### Crystals of space group Cm compared by minimum direct gaps

The table lists the minimum direct gaps of 17 crystals of space group Cm, calculated with HSE06@PBE in GPAW. The structures were relaxed beforehand with r2SCAN. No calculation enters the mean atomic mass, which follows from the formula.

| crystal | minimum direct gap (eV) | mean atomic mass (u) |
|---|---|---|
| Zn2SeS | 2.703 | 60.45 |
| MgGe2SnN4 | 2.086 | 43.04 |
| Ge8Te5Se3 | 0.707 | 91.00 |
| Al2Ga2InAs5 | 1.497 | 68.28 |
| Mg2Zn4Te3S3 | 1.512 | 65.76 |
| HfSnS4 | 1.296 | 70.91 |
| Ge6Te5Se | 1.012 | 96.06 |
| BaSrHN | 2.891 | 59.99 |
| In4Te5O | 1.334 | 111.33 |
| Mg3ZnCd2Se3S3 | 2.653 | 58.02 |
| Al6GaAs6N | 1.380 | 49.65 |
| ZnCd5Se5S | 1.459 | 87.86 |
| Nb2O5 | 4.642 | 37.97 |
| Cd2PbTe2Se | 1.436 | 127.70 |
| MgZn3Cd2O6 | 2.106 | 45.10 |
| Si4SnC5 | 2.230 | 29.11 |
| AlGaInP3 | 2.410 | 50.74 |

The minimum direct gap tends to be smaller where the mean atomic mass is higher. One exception: Zn2SeS has a higher mean atomic mass than MgGe2SnN4 (60.45 u against 43.04 u), while its minimum direct gap is larger (2.703 eV against 2.086 eV). The largest minimum direct gap belongs to Nb2O5, the smallest to Ge8Te5Se3.